# Calculation of change in volume per atom and distance to the site's neighbours for point defects in crystals that contain tellurium

Listed below are the change in volume per atom and distance to the site's neighbours of 19 point defects in crystals that contain tellurium. All values were calculated at the PBEsol level, with VASP used throughout.

| crystal | crystal structure | defect | change in volume (%) | mean distance to neighbours (Å) |
|---|---|---|---|---|
| CdCu2SnTe4 | I-42m | Pd-doped, cell of 32 atoms | 0.42 | 2.607 |
| Mg4TeS3 | P3m1 | 16.7% Cl | 3.69 | 2.768 |
| GeTe | R3m | 12.5% Au, −1.6% biaxial strain in the (0001) plane | -2.38 | 2.913 |
| CdTe | wurtzite | 25% Al | -2.01 | 2.728 |
| Mg2ZnCdTe4 | P3m1 | V-doped, cell of 32 atoms | 0.32 | 2.702 |
| MgZnTe2 | P3m1 | 16.7% As | -3.39 | 2.593 |
| ReMoTe2S2 | Imm2 | 12.5% Bi | 1.08 | 2.946 |
| Zn2TeS | P3m1 | 25% Al | 2.46 | 2.677 |
| ScTe | P6_3/mmc | 25% W | -2.74 | 2.739 |
| ZrGeTe | P4/nmm | 25% Hf | -0.56 | 2.919 |
| Cd2TeSe | P3m1 | P-doped, cell of 36 atoms | -2.01 | 2.486 |
| SnPbTeSe | R3m | 25% Cl | 0.89 | 3.077 |
| TeSe | C2 | 8.33% Br | -0.63 | 2.877 |
| ZnTe | zinc blende | Cd-doped, cell of 32 atoms | 1.23 | 2.777 |
| Mg3Te2S | P3m1 | Bi-doped, cell of 24 atoms | 0.35 | 2.820 |
| ZnCdTeSe | Pmm2 | 25% Bi | 3.41 | 2.723 |
| Ba2ZnTeO6 | Fm-3m | Au-doped, cell of 40 atoms | 2.44 | 2.176 |
| BeCdTeSe | P3m1 | 11.1% Sb | 0.94 | 2.364 |
| HgZnTe2 | P6_3mc | 6.25% P | -2.81 | 2.378 |

Within this table, the distance to the site's neighbours shows no recognisable trend with the change in volume per atom. When the crystals are divided according to whether they contain sulfur, mean changes in volume per atom of 1.90 % (for the 4 that do) and -0.46 % (for the others) are found.